Crystals that contain selenium, calculated maximum zone-centre phonon frequency without LO shift, mean nearest-neighbour distance and band gap

Listed: maximum zone-centre phonon frequency without LO shift, mean nearest-neighbour distance and band gap of 6 crystals that contain selenium. All values were calculated with PBE+D4 in the unnamed plane-wave code.

| crystal | structure | max. phonon at Γ, no LO shift (cm⁻¹) | mean nearest-neighbour distance (Å) | band gap (eV) |
|---|---|---|---|---|
| Al2TeSe | R3m | 446.8 | 2.5476 | 1.0 |
| Zn2TeSe | R3m | 212.6 | 2.4978 | 0.6 |
| Hg2TeSe | R3m | 158.4 | 2.7109 | 0.0 |
| Ga2TeSe | R3m | 289.6 | 2.5053 | 0.3 |
| Cd2TeSe | R3m | 175.0 | 2.6907 | 0.2 |
| KLiSe | P4/nmm | 369.6 | 2.8594 | 2.6 |

The mean nearest-neighbour distance ranges from 2.4978 Å for Zn2TeSe to 2.8594 Å for KLiSe. The mean nearest-neighbour distance does not follow the maximum zone-centre phonon frequency without LO shift in any clear way here. With only one element changing down its group, the mean nearest-neighbour distance increases throughout: Zn2TeSe 2.4978 Å, Cd2TeSe 2.6907 Å, Hg2TeSe 2.7109 Å.